Results for crystals that contain osmium: transverse speed of sound and shear modulus

This table gives the transverse speed of sound and shear modulus of 12 crystals that contain osmium as calculated with PBEsol in VASP 6.6.1.

| crystal | transverse speed of sound (km/s) | shear modulus (GPa) |
|---|---|---|
| OsSnO (Pmn2_1) | 1.9 | 42 |
| VOsSb (half-Heusler) | 2.2 | 54 |
| ZrOs2 (P6_3/mmc) | 2.5 | 97 |
| NiPt2Os (P4/mmm) | 2.6 | 135 |
| ZnOsO4 (P2/c) | 2.7 | 61 |
| Al4NiOs3 (Im-3m) | 3.0 | 105 |
| OsAs2 (Pnnm) | 3.4 | 128 |
| OsAsS (P2_1/c) | 3.5 | 124 |
| Os7Re (P-6m2) | 3.5 | 281 |
| Al4RuOs (C2/m) | 4.2 | 141 |
| Al8Ru3Os (Immm) | 4.3 | 135 |
| RuOsP4 (P2_1/c) | 4.4 | 156 |

Of all crystals in the table, RuOsP4 has the highest transverse speed of sound, at 4.4 km/s, and OsSnO the lowest, at 1.9 km/s. As a rule, where the shear modulus is higher, the transverse speed of sound is higher too.

The shear modulus of NiPt2Os is higher than that of OsAsS, 135 GPa compared with 124 GPa, and still its transverse speed of sound is lower: 2.6 km/s for NiPt2Os, 3.5 km/s for OsAsS. A mean transverse speed of sound of 4.3 km/s is found for the 3 crystals that contain ruthenium, compared with 2.8 km/s for all others.